Elastic constant C13, elastic constant C12, longitudinal speed of sound and minimum optical phonon frequency for crystals of space group I-4m2

Below are the elastic constant C13, elastic constant C12, longitudinal speed of sound and minimum optical phonon frequency of 6 crystals of space group I-4m2. These were computed, not measured. We used SevenNet-0 as run in SevenNet.

\begin{tabular}{lrrrr}
\hline
crystal & C13 (GPa) & C12 (GPa) & longitudinal speed of sound (km/s) & min. optical phonon at Γ (cm⁻¹) \\
\hline
Al2CuPSe2 & 60 & 38.56 & 5.100 & 65 \\
Zn4CuO5 & 122 & 84.08 & 5.581 & 72 \\
Hf2SiGeO8 & 134 & 84.06 & 6.769 & 110 \\
YTaSi2O8 & 134 & 61.00 & 7.475 & 127 \\
Zr2SiGeO8 & 129 & 73.41 & 7.895 & 123 \\
Ti2SiGeO8 & 156 & 162.74 & 8.540 & 83 \\
\hline
\end{tabular}

Ti2SiGeO8 had the highest longitudinal speed of sound in the table, 8.540 km/s. Al2CuPSe2 had the lowest, 5.100 km/s. We saw a tendency in the table. Where the elastic constant C13 was higher, the longitudinal speed of sound was mostly higher too. An exception appeared with Hf2SiGeO8. Its elastic constant C13 of 134 GPa exceeded the 129 GPa of Zr2SiGeO8. Its longitudinal speed of sound of 6.769 km/s was nonetheless lower than that of Zr2SiGeO8, which was 7.895 km/s. We followed one group downward: Ti2SiGeO8 8.540 km/s, Zr2SiGeO8 7.895 km/s, Hf2SiGeO8 6.769 km/s. The longitudinal speed of sound dropped at each step. Not all of these crystals are known to be makeable. Some exist only as calculations.